Computed elastic constant C33 and elastic constant C11 of crystals that contain germanium

The following data cover 11 crystals that contain germanium. For each, the table gives the elastic constant C33 and elastic constant C11, calculated with PET-OMat-S in UPET 0.3.1.

```
crystal            C33 (GPa)  C11 (GPa)
VCuGe2O6 (R3)          253.1     324.64
NbW2Si3Ge3 (I4mm)      391.4     290.82
Co2Pt2SiGe (P3m1)      158.2     261.88
CoCuGe2O6 (R3)         243.1     257.79
Pt6SiGe2 (P-6)         201.8     206.06
CaCoNiGe2 (I-4m2)      134.3     138.12
SrZnCuGe2 (I-4m2)      114.8     117.63
PtGeTeS (R3m)           78.6     110.61
KSrAl7Ge (P4mm)        100.1      76.15
Cu2GePbSe4 (I-4)        60.5      57.15
SrEuGe4 (I-4m2)         70.3      49.42
```

The elastic constant C11 and the elastic constant C33 tend to go together here. Where the elastic constant C11 is higher, the elastic constant C33 is mostly higher as well. Compare VCuGe2O6 with NbW2Si3Ge3: the elastic constant C11 of VCuGe2O6 is higher (324.64 GPa against 290.82 GPa), while its elastic constant C33 is lower (253.1 GPa against 391.4 GPa). This runs against the tendency.

For the 3 crystals that contain strontium, the mean elastic constant C11 comes to 81.07 GPa. The remaining crystals give a mean of 205.88 GPa. The elastic constant C11 ranges from 49.42 GPa for SrEuGe4 to 324.64 GPa for VCuGe2O6.

It should be kept in mind that not every crystal listed here is known to be makeable. Some have so far been studied only in calculations.